Calculated values only: maximum shift of a host atom and defect formation energy of 13 point defects in crystals that contain hafnium, obtained with SevenNet 0.13.0 at the SevenNet-0 level.

\begin{tabular}{lrrrr}
\hline
crystal & crystal structure & defect & max. shift of a host atom (Å) & defect formation energy (eV) \\
\hline
Hf3Al4C6 & R-3m & Hf vacancy (site 1 of 2), cell of 51 atoms & 0.197 & 7.247 \\
Ba2Hf7O16 & R-3 & O vacancy (site 3 of 4), cell of 24 atoms & 0.177 & 6.945 \\
HfTiCo2Sb2 & R3m & Co-on-Hf antisite, cell of 24 atoms & 0.120 & 2.571 \\
Hf5CN4 & I4/m & N interstitial, cell of 31 atoms & 0.362 & 2.043 \\
CaHfO2F2 & R3m & F vacancy (7-fold site), cell of 23 atoms & 0.653 & 5.978 \\
ZrHfW4 & F-43m & Zr-on-Hf antisite, cell of 24 atoms & 0.011 & 0.114 \\
CaMgHf2P4 & P4/mmm & Ca interstitial, cell of 33 atoms & 2.192 & 1.269 \\
Hf2Ta3NbC6 & Pm & Hf vacancy (site 2 of 2), cell of 23 atoms & 0.072 & 5.117 \\
Zr3HfCN3 & Amm2 & N-on-C antisite, cell of 32 atoms & 0.045 & -1.369 \\
ZrHfH4 & Imma & O interstitial, cell of 25 atoms & 2.446 & -3.020 \\
ZrHf2Te2S4 & – & Zr-on-Hf antisite, sheet, cell of 36 atoms & 0.038 & 0.102 \\
Zr3Hf2CN4 & R3m & N vacancy (site 2 of 4), cell of 29 atoms & 0.068 & 3.567 \\
ZrHfGe2O8 & I-4 & Li interstitial, cell of 25 atoms & 0.221 & 0.248 \\
\hline
\end{tabular}

No clear relation between defect formation energy and maximum shift of a host atom shows up in this table. The defect formation energy ranges from -3.020 eV for the O interstitial in ZrHfH4 to 7.247 eV for the Hf vacancy in Hf3Al4C6.

For these neutral defects, energies are taken with atoms exchanged with the pure elements.